Calculations with PBEsol, carried out in the unnamed code, provide the elastic constant C33, volume per atom and minimum optical phonon frequency of the 7 crystals of three elements listed below. The mean atomic mass is included for reference. It is determined by the formula, not by the calculations.

| crystal | structure | C33 (GPa) | volume per atom (Å³) | min. optical phonon at Γ (cm⁻¹) | mean atomic mass (u) |
|---|---|---|---|---|---|
| ZrTaSi2 | R-3m | 176.97 | 17.7 | 144 | 82.09 |
| TiNbN2 | R3m | 335.95 | 12.4 | 146 | 42.20 |
| TaNbAg2 | P4/mmm | 214.25 | 16.9 | 94 | 122.40 |
| Al3GaO6 | R-3 | 323.91 | 9.3 | 173 | 24.67 |
| Ti2RuC | P6_3/mmc | 416.55 | 12.3 | 53 | 52.20 |
| Y3Mg2In | P-3m1 | 120.04 | 26.0 | 75 | 71.69 |
| TiPt2Mo5 | P-4m2 | 454.32 | 15.3 | 92 | 114.72 |

The highest elastic constant C33 in the table belongs to TiPt2Mo5 (454.32 GPa). The lowest belongs to Y3Mg2In (120.04 GPa). In general, crystals with a larger volume per atom have a lower elastic constant C33, although the relation is not strict. The tendency is not followed by TiPt2Mo5 and Al3GaO6. Here TiPt2Mo5 has the larger volume per atom, 15.3 Å³ compared with 9.3 Å³, while its elastic constant C33 of 454.32 GPa is higher than the value of 323.91 GPa for Al3GaO6. A mean elastic constant C33 of 402.27 GPa is obtained for the 3 crystals that contain titanium, against 208.79 GPa for all others.